## The shear modulus, Poisson's ratio and longitudinal speed of sound of crystals of three elements

With CHGNet 0.3.0+D3(BJ) in the chgnet package, the shear modulus, Poisson's ratio and longitudinal speed of sound were calculated for 6 crystals of three elements. The results are listed in the table.

```
crystal	shear modulus (GPa)	Poisson's ratio	longitudinal speed of sound (km/s)
Zn2SeS (R3m)	15	0.42	4.7
HfWO5 (Cc)	50	0.27	4.3
Mg2SeS (R3m)	5	0.45	4.3
Cd4TeS3 (P-43m)	8	0.43	3.5
Cd4Te3S (P-43m)	1	0.49	3.1
Hg2SeS (R3m)	9	0.42	2.9
```

When the crystals are compared, a higher Poisson's ratio is usually matched by a lower shear modulus.